Minimum direct gap and mean nearest-neighbour distance of crystals of space group P3m1 that contain nitrogen

For 12 crystals of space group P3m1 that contain nitrogen, the minimum direct gap and mean nearest-neighbour distance were calculated with revPBE. The calculations were done in SIESTA 5.4.2. The table shows the results. The mean atomic mass depends only on the chemical formula. It is therefore not a calculated property.

| crystal | mean atomic mass (u) | minimum direct gap (eV) | mean nearest-neighbour distance (Å) |
|---|---|---|---|
| YScN2 | 40.5 | 2.190 | 2.20 |
| Y3GaN4 | 49.1 | 1.219 | 2.18 |
| YGaN2 | 46.7 | 0.967 | 2.07 |
| GaInN2 | 53.1 | 0.179 | 2.04 |
| ScGaN2 | 35.7 | 2.186 | 2.03 |
| AlGaIn2N4 | 47.8 | 0.554 | 2.01 |
| YAlN2 | 36.0 | 2.307 | 2.00 |
| ScAlN2 | 25.0 | 3.237 | 1.96 |
| GaAlN2 | 31.2 | 2.718 | 1.93 |
| GaAl3N4 | 25.8 | 3.208 | 1.92 |
| ZnSiN2 | 30.4 | 0.615 | 1.80 |
| InBN2 | 38.4 | 0.780 | 1.73 |

- The largest mean nearest-neighbour distance in the table belongs to YScN2 (2.20 Å). The smallest mean nearest-neighbour distance belongs to InBN2 (1.73 Å).
- When the mean atomic mass is higher, the mean nearest-neighbour distance is usually larger too.
- Comparing InBN2 and ScAlN2 shows an exception. The mean atomic mass is higher for InBN2 (38.4 u) than for ScAlN2 (25.0 u). The mean nearest-neighbour distance, however, is smaller for InBN2 (1.73 Å) than for ScAlN2 (1.96 Å).
- Likewise, GaInN2 and YScN2 go against the tendency. The mean atomic mass is higher for GaInN2 (53.1 u) than for YScN2 (40.5 u). The mean nearest-neighbour distance of GaInN2 (2.04 Å) is nevertheless smaller than that of YScN2 (2.20 Å).